Calculated maximum atomic spin moments of crystals that contain iron

For 12 crystals that contain iron we tabulate the maximum atomic spin moments. These are computed results, obtained with PBE using GPAW. Note for reference: the atomic positions and cells were relaxed with PBEsol before these calculations were run. Unlike the other columns, the mean atomic mass is fixed by the formula and was not computed.

| crystal | structure | max. spin moment of an atom (μB) | mean atomic mass (u) |
|---|---|---|---|
| Fe3Co5 | Amm2 | 2.5 | 57.8 |
| Li2FeP2S6 | P312 | 3.2 | 29.5 |
| GaFe2P | P2_1 | 1.0 | 53.1 |
| InFe3C | Pm-3m | 1.2 | 58.9 |
| AlFe3H | Pm-3m | 2.1 | 39.1 |
| AlFeCoNi | I4/mmm | 2.6 | 50.1 |
| MnFeCo2P2 | Pmn2_1 | 2.5 | 48.4 |
| Fe6SnBi | P-6m2 | 2.4 | 82.8 |
| Fe3GeC2 | P6_3/mmc | 1.3 | 44.0 |
| FePt3 | Cu3Au type | 3.2 | 160.3 |
| Mn3GaFe3As | P-4m2 | 2.1 | 59.6 |
| FeNiB2 | P2_1/c | 0.2 | 34.0 |

Sorting the crystals by maximum atomic spin moment does not bring any clear order to the mean atomic mass.